## Computed mean nearest-neighbour distance, band gap and formation energy for a set of crystals that contain germanium

We compute the mean nearest-neighbour distance, band gap and formation energy of 15 crystals that contain germanium with RPBE, using VASP, and collect the results in the table below.

```
crystal              mean nearest-neighbour distance (Å)  band gap (eV)  formation energy (eV/atom)
SiGeSn2 (P3m1)                                    2.6759           0.00                       0.112
Si22GeSn (P1)                                     2.3851           0.58                       0.034
GeTe (rock salt)                                  3.0366           0.45                      -0.051
MoGe2 (I4/mmm)                                    2.7079           0.00                      -0.099
Ni4Si3Ge (R3)                                     2.3985           0.00                      -0.300
Ge2N2O (Cmc2_1)                                   1.8349           2.24                      -0.344
ZrTi2VSi2Ge2 (Pmmm)                               2.6171           0.00                      -0.375
Si2GeN4 (I-42d)                                   1.7785           2.85                      -0.476
ZrGe (NiAs type)                                  2.8100           0.00                      -0.561
Ge2SnO6 (C222)                                    1.7831           2.35                      -1.364
MgGeO3 (R-3)                                      1.9456           3.39                      -1.945
ZrHfGeSnO8 (I-4)                                  1.9599           3.14                      -2.333
ZrHfSiGeO8 (I-4)                                  1.8153           4.03                      -2.609
ZrHfSiGeO8 (I-4m2)                                1.7927           4.40                      -2.664
ZrHfTiGeO8 (I-4)                                  1.8988           3.14                      -2.707
```

With 0.112 eV/atom, SiGeSn2 reaches the highest formation energy of the set. ZrHfTiGeO8 marks the other end with -2.707 eV/atom. A larger band gap mostly goes with a lower formation energy in this set. The trend does not hold for Si22GeSn and ZrTi2VSi2Ge2. Although the band gap of Si22GeSn is larger (0.58 eV against 0.00 eV), its formation energy is higher (0.034 eV/atom against -0.375 eV/atom). We split the table into the 4 crystals that contain hafnium and the others. Their mean formation energy is -2.578 eV/atom and -0.488 eV/atom, respectively.

Band gaps calculated with RPBE are usually smaller than measured ones.